This table covers 7 crystals of three elements. Its columns give the volume per atom and density. The numbers come from PBE calculations run in Quantum ESPRESSO 7.5. The column with the mean atomic mass needs no calculation. You can get it from the formula alone.

```
crystal   structure  volume per atom (Å³)  density (g/cm³)  mean atomic mass (u)
GaAgTe2       I-42d                 31.69            5.669                   108
Pd3IrSi4         Pm                 14.90            8.687                    78
La2Al8Ni     P4/mmm                 19.98            4.174                    50
V2Ag4O7       P-3m1                 17.19            4.795                    50
Li6Br3N       Fm-3m                 18.28            2.682                    30
Li6HgO4    P4_2/nmc                 10.36            4.461                    28
ZrAl4C4       P-3m1                 11.94            3.819                    27
```

Let us start with the volume per atom. GaAgTe2 has the largest volume per atom in the table, at 31.69 Å³. Li6HgO4 has the smallest, at 10.36 Å³. The volume per atom and the mean atomic mass tend to move together. Where the volume per atom is larger, the mean atomic mass is usually higher too. A few crystals may not follow this. Take Li6Br3N and Pd3IrSi4 as a counterexample. Their volume per atom values are 18.28 Å³ and 14.90 Å³. Their mean atomic mass values are 30 u and 78 u. So Li6Br3N has the larger volume per atom, but its mean atomic mass is lower. Keep in mind that PBE slightly overestimates volumes. The densities are therefore slightly underestimated.